### Densities of states near the Fermi level for a set of crystals of three elements

The table lists 9 crystals of three elements together with their densities of states near the Fermi level, calculated with LDA in Quantum ESPRESSO. The geometries on which these values rest were obtained by relaxation with PBEsol. No calculation enters the mean atomic mass, which is given by the formula of each crystal.

```
crystal            DOS within 0.2 eV of the Fermi level (states/eV per atom)  mean atomic mass (u)
Cd3Te2Se (P-3m1)                                                       0.374                 111.9
Co2PF (R-3m)                                                           0.691                  42.0
NbMoN2 (I4_1/amd)                                                      0.595                  54.2
PtIrMo6 (Pm-3)                                                         1.204                 120.4
Ga2SbP (R3m)                                                           0.047                  73.0
Zr3CN (R3c)                                                            0.745                  59.9
YTi2N (P6_3/mmc)                                                       1.069                  49.7
TiSiGe (C2/c)                                                          0.366                  49.5
GaInAu4 (C2)                                                           0.292                 162.1
```

- Of all crystals listed, PtIrMo6 has the highest density of states near the Fermi level (1.204 states/eV per atom) and Ga2SbP the lowest (0.047 states/eV per atom).
- For the crystals in the table, the density of states near the Fermi level does not follow the mean atomic mass in any evident way.
- For YTi2N and TiSiGe, nearly equal values of mean atomic mass (49.7 u, 49.5 u) are accompanied by clearly different values of density of states near the Fermi level (1.069 states/eV per atom, 0.366 states/eV per atom).